**Crystals of two elements: density of states near the Fermi level and Fermi velocity**

Calculations with RPBE+SOC, performed in Elk, provide the density of states near the Fermi level and Fermi velocity of the 8 crystals of two elements gathered in the following table. Before these calculations, the crystal structures had been relaxed with PBE.

```
crystal             DOS within 0.2 eV of the Fermi level (states/eV per atom)  mean Fermi velocity (×10⁵ m/s)
GaPt3 (Cu3Au type)                                                       0.63                           3.269
AlPt3 (Cu3Au type)                                                       0.66                           3.466
InPt3 (Cu3Au type)                                                       0.72                           3.399
Mo3Si (Fm-3m)                                                            0.73                           4.322
Fe3Si (Fm-3m)                                                            0.74                           2.531
Ru3Si (Fm-3m)                                                            1.31                           2.029
FePt (CsCl type)                                                         1.33                           2.523
FeNi (CsCl type)                                                         1.57                           2.043
```

The highest Fermi velocity in the table belongs to Mo3Si (4.322 ×10⁵ m/s), and the lowest to Ru3Si (2.029 ×10⁵ m/s). Crystals with a higher Fermi velocity tend to have a lower density of states near the Fermi level. Among the departures from this tendency is Mo3Si. Its Fermi velocity of 4.322 ×10⁵ m/s exceeds the 3.269 ×10⁵ m/s of GaPt3, whereas its density of states near the Fermi level (0.73 states/eV per atom) is higher than the 0.63 states/eV per atom found for GaPt3.